Here I report calculated formation energy, degree of spin polarisation near the Fermi level and net spin moment per atom for 17 crystals that contain iron. All values come from PBE+D3(BJ) calculations carried out in VASP.

| crystal | formation energy (eV/atom) | degree of spin polarisation (%) | net moment per atom (μB) |
|---|---|---|---|
| Fe2AsI (P4mm) | 0.0094 | 9.32 | 1.132 |
| FeTe (P4/nmm) | -0.0614 | 19.77 | 1.006 |
| Fe2PBr (P4mm) | -0.0744 | 21.66 | 1.113 |
| Fe2AsCl (P4mm) | -0.0779 | 21.19 | 1.159 |
| Fe4Te3Se (Amm2) | -0.1038 | 22.62 | 0.964 |
| Fe4Te3Se (P4mm) | -0.1057 | 20.26 | 0.975 |
| FeSbS4 (P-6m2) | -0.1239 | 36.94 | 0.277 |
| Fe4Te3S (Amm2) | -0.1486 | 11.92 | 0.907 |
| Fe4Te3S (Pmm2) | -0.1532 | 1.64 | 0.891 |
| MnFeTeSe (Pmm2) | -0.1935 | 24.00 | 0.927 |
| FeSbS4 (P3m1) | -0.2458 | 53.17 | 0.296 |
| Fe4TeS3 (P4mm) | -0.4453 | 7.02 | 0.035 |
| VFeTe2S2 (Cm) | -0.4611 | 3.38 | 0.133 |
| NbFeAs2Cl2 (P-6m2) | -0.4794 | 23.85 | 0.045 |
| TaFeS4 (P-6m2) | -0.7656 | 16.01 | 0.242 |
| TaFeS4 (P3m1) | -0.7899 | 44.19 | 0.303 |
| Sr2FeBr2O2 (I4/mmm) | -2.1654 | 72.50 | 0.510 |

I observe a tendency for the formation energy to increase along with the net spin moment per atom, with some exceptions. An exception: Sr2FeBr2O2 has a larger net spin moment per atom than Fe4TeS3 (0.510 μB against 0.035 μB), yet its formation energy of -2.1654 eV/atom is lower than the -0.4453 eV/atom of Fe4TeS3. In terms of formation energy, Fe2AsI (0.0094 eV/atom) and Sr2FeBr2O2 (-2.1654 eV/atom) mark the two ends of the set. I stress that calculations of this kind cannot tell whether every crystal here can be synthesised. Some are known only on paper.